## Table of mean nearest-neighbour distance and band gap, crystals of space group P-4m2

This memo covers 12 crystals of space group P-4m2. For each, mean nearest-neighbour distance and band gap were calculated with r2SCAN, using the unnamed plane-wave code.

```
crystal       mean nearest-neighbour distance (Å)  band gap (eV)
Th2AsPTe2                                    3.08           0.00
ZrTiSe4                                      2.62           0.24
Ba3Ca3InBiO2                                 2.74           0.00
ZrHfSe4                                      2.67           0.65
Ga2PN                                        2.10           0.00
VAl2Mo5                                      2.52           0.00
Zr2HfTiS8                                    2.50           0.59
Sc2Au2GeSn                                   2.74           0.29
BiSbO4                                       2.15           0.00
Sc2Pd3Ru3C2                                  2.22           0.00
Al3AgAs2Te2                                  2.56           1.19
Ca2MgGe2Pb                                   2.99           0.00
```

Th2AsPTe2 has the largest mean nearest-neighbour distance in the table, at 3.08 Å. Ga2PN has the smallest, at 2.10 Å. In this table the band gap and the mean nearest-neighbour distance show no clear relation.